# Calculated band gap, mean nearest-neighbour distance and density for crystals of space group C2

Here are 8 crystals of space group C2 with their band gap, mean nearest-neighbour distance and density. The values come from SCAN calculations run in VASP. Mean atomic mass comes from the formula alone, not from the calculations.

```
crystal       band gap (eV)  mean atomic mass (u)  mean nearest-neighbour distance (Å)  density (g/cm³)
Hf2CN                   0.0                    96                               2.2622           13.454
In2TeS2                 0.0                    84                               2.6139            5.492
In2SeS2                 0.4                    75                               2.5789            5.307
LaScSi2O7               5.3                    32                               1.7307            4.183
TiGeSn2Se4S4            1.3                    67                               2.3235            3.934
ZrGeSn2Se4S4            1.7                    70                               2.3781            3.933
SiGeSn2Se4S4            2.1                    65                               2.2660            3.909
Si3GeO8                 5.4                    24                               1.6243            2.798
```

Of all the crystals here, Si3GeO8 has the smallest mean nearest-neighbour distance, 1.6243 Å, and In2TeS2 the largest, 2.6139 Å. Crystals with a larger band gap mostly have a smaller mean nearest-neighbour distance, though not in every case. This does not hold for ZrGeSn2Se4S4 and Hf2CN, though: the band gap of ZrGeSn2Se4S4 is larger (1.7 eV compared with 0.0 eV), yet its mean nearest-neighbour distance is larger than that of Hf2CN (2.3781 Å compared with 2.2622 Å).